## Formation energy, maximum atomic spin moment and volume per atom of crystals that contain vanadium

The table lists the formation energy, maximum atomic spin moment and volume per atom of 15 crystals that contain vanadium. The values were calculated with PBE in VASP. The mean atomic mass is not a calculated result. It follows from the chemical formula.

| crystal | structure | formation energy (eV/atom) | mean atomic mass (u) | max. spin moment of an atom (μB) | volume per atom (Å³) |
|---|---|---|---|---|---|
| Ti2NbVO8 | C222 | −2.784 | 31 | 1.59 | 12.0 |
| VCr2AlO6 | R3 | −2.267 | 28 | 2.89 | 9.7 |
| YVB4 | Pbam | −0.713 | 31 | 0.00 | 10.0 |
| V5SiB2 | I4/mcm | −0.694 | 38 | 0.00 | 11.2 |
| V7CrAs2P4 | Cmcm | −0.665 | 49 | 0.00 | 13.7 |
| VCrIrB2 | Cmcm | −0.541 | 63 | 1.46 | 10.0 |
| Ta2V3Si3C | P6_3/mcm | −0.448 | 68 | 0.00 | 13.5 |
| VMnAs2 | P-3m1 | −0.347 | 64 | 2.85 | 15.8 |
| VMn2Rh3Ge3 | Ima2 | −0.337 | 76 | 3.58 | 14.8 |
| VNiGe | Pnma | −0.334 | 61 | 0.00 | 13.1 |
| V4CoSb2 | I4/mcm | −0.121 | 72 | 0.02 | 16.3 |
| YV2Fe5Co5 | Imm2 | −0.091 | 59 | 2.01 | 12.6 |
| V7GaFe2Au2 | Pmmm | −0.075 | 78 | 1.97 | 13.8 |
| Mg3V5Fe | C2 | 0.460 | 43 | 1.78 | 15.9 |
| Ba6SrV10 | R-3m | 0.738 | 84 | 0.00 | 30.4 |

The maximum atomic spin moment does not follow the formation energy in any clear way here.